# Crystals that contain tin: calculated density, mean nearest-neighbour distance and minimum direct gap

Using GPAW, I obtained the density, mean nearest-neighbour distance and minimum direct gap of 10 crystals that contain tin at the WC level. These calculated values are listed in the table. I obtained the mean atomic mass from the chemical formula alone, not from the calculations.

| crystal | density (g/cm³) | mean atomic mass (u) | mean nearest-neighbour distance (Å) | minimum direct gap (eV) |
|---|---|---|---|---|
| Si7Sn (P-4m2) | 3.028 | 39 | 2.391 | 0.27 |
| KSnSb (P6_3mc) | 4.342 | 93 | 3.101 | 0.37 |
| KSnAs (P6_3mc) | 4.172 | 78 | 2.900 | 0.46 |
| CdSnSe2 (P-4m2) | 4.995 | 97 | 2.708 | 0.59 |
| GeSnO4 (P-4m2) | 6.666 | 43 | 1.926 | 0.86 |
| NbRhSn (half-Heusler) | 9.040 | 105 | 2.657 | 0.91 |
| BeSnSeS (P3m1) | 4.200 | 60 | 2.366 | 1.06 |
| SnO2 (fluorite) | 7.651 | 50 | 2.198 | 1.57 |
| HfSnO4 (Cmmm) | 8.087 | 60 | 2.072 | 2.31 |
| Sr2TiSnO6 (Fm-3m) | 5.777 | 44 | 2.127 | 3.19 |

On the whole, the mean nearest-neighbour distance falls as the minimum direct gap rises: where the minimum direct gap is larger, the mean nearest-neighbour distance is mostly smaller. The trend breaks down for SnO2 relative to GeSnO4. Its minimum direct gap is larger, at 1.57 eV against 0.86 eV, but its mean nearest-neighbour distance is larger, at 2.198 Å against 1.926 Å. In this set, the mean nearest-neighbour distance is largest for KSnSb and smallest for GeSnO4, at 3.101 Å and 1.926 Å respectively.